Here are 15 crystals of space group F-43m that contain oxygen with their effective electron mass and lattice parameter a. The values come from PBE calculations run in VASP 6.6.1.

```
crystal	electron mass (mₑ)	a (Å)
K2MgPbO4	0.3	9.11
BaCaZrTiO6	0.6	8.14
CaZnRh4O8	0.7	8.79
SrNbCrGeO6	0.4	7.88
BaSrLiReO6	1.0	8.07
K2MgSnO4	0.4	8.89
CaNbCrPbO6	0.6	7.92
RbSrLaTeO6	0.5	8.62
LaTiAlGeO6	0.5	7.68
SrZrTiPbO6	0.7	8.13
SrSeO4	0.4	7.58
BaNbCrPbO6	0.6	8.06
Mg4SnPbO8	0.2	8.75
CaZrTiPbO6	0.7	8.09
BaCaYBiO6	0.4	8.60
```

Within this table, knowing the effective electron mass doesn't help much in guessing the lattice parameter a. 3 of the crystals contain magnesium. Their lattice parameter a averages 8.92 Å, while the others come to 8.13 Å. The lattice parameter a runs from 7.58 Å for SrSeO4 up to 9.11 Å for K2MgPbO4.

Whether all of these crystals can be made is not something these calculations show. A few exist only on paper.